We look at 9 crystals of space group I4/m. Their formation energy and minimum optical phonon frequency were calculated with MACE-MPA-0. The code was MACE 0.3.16.

| crystal | formation energy (eV/atom) | min. optical phonon at Γ (cm⁻¹) |
|---|---|---|
| HfCd2SnO6 | -2.0442 | -189.26 |
| Ca2ZrTiO6 | -3.2995 | -146.99 |
| TaPb2BiO6 | -1.8692 | -120.64 |
| Pt4Ir | 0.0478 | 86.45 |
| Sr2ScSbO6 | -2.8615 | -59.87 |
| TaInPb2O6 | -2.0058 | -79.38 |
| Ce2AlRuO6 | -2.7652 | -148.90 |
| Sr2ScNbO6 | -3.2436 | -63.66 |
| Zr4HfO10 | -3.4938 | 91.68 |

The highest formation energy in the table belongs to Pt4Ir. The lowest belongs to Zr4HfO10. There is no clear link between formation energy and minimum optical phonon frequency in these data.

Read the negative entries in this table as imaginary frequencies. An imaginary frequency means that the structure is not stable in this form.